## The minimum optical phonon frequency, elastic constant C12, elastic constant C44 and shear modulus of crystals that contain lead

For 13 crystals that contain lead, the minimum optical phonon frequency, elastic constant C12, elastic constant C44 and shear modulus were calculated with PET-OMat-S using UPET and are given below.

| crystal | min. optical phonon at Γ (cm⁻¹) | C12 (GPa) | C44 (GPa) | shear modulus (GPa) |
|---|---|---|---|---|
| Ti2SnPbO6 (Fm-3m) | -198.5 | 115 | 90 | 86 |
| Si3Pb2C5 (P3m1) | 47.8 | 71 | 78 | 95 |
| Fe2SnPbO6 (P4/mmm) | -150.8 | 123 | 74 | 56 |
| Fe2CoPb (F-43m) | 145.3 | 100 | 70 | 45 |
| TaRuPb2O6 (Fm-3m) | -97.7 | 121 | 51 | 63 |
| MnCo2RuPb2 (P-3m1) | 89.5 | 99 | 36 | 40 |
| SrLi2PbH6 (P4/mmm) | -206.4 | 20 | 32 | 34 |
| SnPbSeO2 (P4/mmm) | -137.2 | 94 | 24 | 46 |
| SiGePb2 (R3m) | 36.9 | 27 | 22 | 25 |
| GePb2C (P6_3mc) | 21.6 | 36 | 17 | 14 |
| Na2Al2SiPb (P4mm) | 64.4 | 31 | 16 | 13 |
| GaPb3 (Fm-3m) | 51.0 | 37 | 12 | 4 |
| CuPb2S3 (P-6) | -77.1 | 56 | 1 | 3 |

In most cases, the elastic constant C12 is higher where the shear modulus is higher. SrLi2PbH6 departs from this trend: its shear modulus of 34 GPa exceeds the 3 GPa of CuPb2S3, yet its elastic constant C12 of 20 GPa is lower than the 56 GPa of CuPb2S3. Likewise, Si3Pb2C5 combines a higher shear modulus than Fe2SnPbO6 (95 GPa vs. 56 GPa) with a lower elastic constant C12 (71 GPa vs. 123 GPa). The highest elastic constant C12 belongs to Fe2SnPbO6 (123 GPa), the lowest to SrLi2PbH6 (20 GPa).

Where the tabulated phonon frequency is negative, it stands for an imaginary frequency. This signals that the structure cannot remain stable in this form.